### Minimum direct gap and effective electron mass for a set of crystals of three elements

Below are calculated values of the minimum direct gap and effective electron mass for 13 crystals of three elements. The method is RPBE, and the program is Quantum ESPRESSO. These calculations start from structures relaxed with PBE. The mean atomic mass is not a result of the calculations. It follows from the formula.

| crystal | structure | minimum direct gap (eV) | electron mass (mₑ) | mean atomic mass (u) |
|---|---|---|---|---|
| Al2SbAs | R3m | 0.4 | 0.1 | 63 |
| Al3InAs4 | P-43m | 1.2 | 0.1 | 62 |
| ScTaO4 | P2_1/c | 3.8 | 1.4 | 48 |
| WMoO6 | Amm2 | 1.6 | 0.5 | 47 |
| ScInN2 | R-3m | 2.4 | 0.7 | 47 |
| InPS4 | I-4 | 2.5 | 0.5 | 46 |
| KNbO3 | R3m | 3.4 | 0.9 | 36 |
| SnSiO4 | F-43m | 2.9 | 0.5 | 35 |
| Mg2Zr3O8 | P6_3mc | 4.2 | 2.0 | 35 |
| Si5PbN8 | Pm | 1.7 | 0.6 | 33 |
| Si3Ge3N8 | R3 | 3.0 | 0.3 | 30 |
| Li2ZrO3 | C2/c | 4.0 | 0.8 | 26 |
| Si5GeN8 | Pm | 4.2 | 0.5 | 23 |

The mean minimum direct gap is 3.3 eV for the 6 crystals that contain oxygen. It is 2.2 eV for the remaining crystals. Most crystals with a larger minimum direct gap have a lower mean atomic mass. The rule is not strict. Compare ScTaO4 with Si5PbN8. The minimum direct gap is larger for ScTaO4 (3.8 eV) than for Si5PbN8 (1.7 eV). Still, the mean atomic mass of ScTaO4 is higher, at 48 u against 33 u.